Calculated volume per atom and Poisson's ratio for crystals that contain cobalt

For 8 crystals that contain cobalt, the volume per atom and Poisson's ratio were calculated with MEAM, using LAMMPS, and are listed in the table.

```
crystal      structure  volume per atom (Å³)  Poisson's ratio
Co5Pd3              Pm                12.598            0.318
Co6Pd             C2/m                11.760            0.314
CoCu              Imma                11.635            0.326
Fe2CoNi          I-4m2                11.480            0.347
Co3Cu       Cu3Au type                11.384            0.304
MnFeCo2Ni4        Pmm2                11.253            0.311
Fe3CoNi8          C2/m                11.237            0.290
FeCoNi2           P4mm                11.229            0.329
```

The highest Poisson's ratio in the table belongs to Fe2CoNi, at 0.347, and the lowest to Fe3CoNi8, at 0.290. No clear trend links the volume per atom to the Poisson's ratio in the data shown.